Table of ionisation energy, minimum direct gap and electron affinity for films with (001) faces

Calculations with PBEsol in SIESTA gave the ionisation energy, minimum direct gap and electron affinity shown here. The table contains 14 films with (001) faces. These calculations start from structures relaxed with PBE.

```
crystal       crystal structure             film  ionisation energy (eV)  minimum direct gap (eV)  electron affinity (eV)
Y2HfO5(001)                Cmcm           16.3 Å                     4.2                      3.8                   0.627
LuNbO4(001)                P2_1           10.7 Å                     3.7                      2.9                   0.919
ZrHfO4(001)                P2_1           10.6 Å                     4.1                      3.1                   0.984
NaSb(001)                P2_1/c            5.6 Å                     3.4                      1.2                   2.196
CsGaS2(001)                C2/c            8.3 Å                     5.0                      2.7                   2.250
PbSeO3(001)              P2_1/m           19.2 Å                     5.7                      2.9                   2.785
MgWO4(001)                 P2/c            5.0 Å                     7.6                      4.3                   3.349
MgSiO3(001)                Pnma            9.7 Å                     6.7                      3.3                   3.407
In2MoO6(001)           P4_2/mnm            9.6 Å                     4.7                      1.3                   3.469
HfO2(001)                  Pbca           15.3 Å                     7.1                      3.6                   3.533
Ge(001)                 diamond  8.6 Å, H-capped                     4.8                      1.1                   3.696
HfGeO4(001)              I4_1/a            8.0 Å                     7.4                      3.6                   3.987
Ag2Se(001)           P2_12_12_1            7.7 Å                     5.2                      0.6                   4.672
TiSi2O6(001)               C2/c            5.0 Å                     7.2                      0.6                   6.658
```

The ionisation energy mostly rises with the electron affinity. Crystals with a larger electron affinity usually show a higher ionisation energy. Against the trend, the ionisation energy of Ag2Se(001) is lower than that of MgWO4(001), at 5.2 eV against 7.6 eV. This holds although the electron affinity of Ag2Se(001) is larger, at 4.672 eV against 3.349 eV. MgSiO3(001) and In2MoO6(001) have nearly the same electron affinity, at 3.407 eV and 3.469 eV. Their values of the ionisation energy differ clearly, at 6.7 eV and 4.7 eV.